Mean nearest-neighbour distance, maximum zone-centre phonon frequency without LO shift and minimum optical phonon frequency of crystals of three elements from calculation

For 14 crystals of three elements, we calculated the mean nearest-neighbour distance, maximum zone-centre phonon frequency without LO shift and minimum optical phonon frequency with LDA, using VASP 6.6.1. The results are given below.

| crystal | structure | mean nearest-neighbour distance (Å) | max. phonon at Γ, no LO shift (cm⁻¹) | min. optical phonon at Γ (cm⁻¹) |
|---|---|---|---|---|
| MgGeO3 | P4mm | 1.846 | 761 | -84.3 |
| PbZrO3 | P4mm | 2.121 | 573 | -59.3 |
| TiSnO4 | Cmmm | 1.964 | 783 | -39.8 |
| HfSiO4 | I4_1md | 1.798 | 916 | -31.1 |
| Ce2ZrSe6 | P-3m1 | 2.793 | 212 | 29.5 |
| AlIn2As3 | P3m1 | 2.523 | 355 | 40.3 |
| ZnCdO2 | P3m1 | 1.994 | 563 | 60.9 |
| TiSi3Ge4 | P-43m | 2.409 | 368 | 66.8 |
| AgBiO2 | P4mm | 2.256 | 389 | 99.4 |
| ZrTaAl2 | P4/mmm | 2.853 | 317 | 104.3 |
| In2CO | P-6m2 | 2.215 | 481 | 110.0 |
| LiHgN | half-Heusler | 2.326 | 291 | 147.3 |
| YAl3O6 | R3 | 1.892 | 765 | 166.8 |
| TaNbN2 | P-6m2 | 2.204 | 630 | 186.8 |

The mean nearest-neighbour distance spans from 1.798 Å for HfSiO4 to 2.853 Å for ZrTaAl2. A higher maximum zone-centre phonon frequency without LO shift is, in most cases, accompanied by a smaller mean nearest-neighbour distance.

The trend does not hold for TiSnO4 and MgGeO3. Although the maximum zone-centre phonon frequency without LO shift of TiSnO4 is higher (783 cm⁻¹ compared with 761 cm⁻¹), its mean nearest-neighbour distance is larger, at 1.964 Å against 1.846 Å. A further exception involves AlIn2As3 and LiHgN: AlIn2As3 has the higher maximum zone-centre phonon frequency without LO shift (355 cm⁻¹ against 291 cm⁻¹ for LiHgN), while its mean nearest-neighbour distance (2.523 Å) is larger than that of LiHgN (2.326 Å). Any negative frequency in the phonon table corresponds to an imaginary mode. Such a mode means that the structure is not stable as given.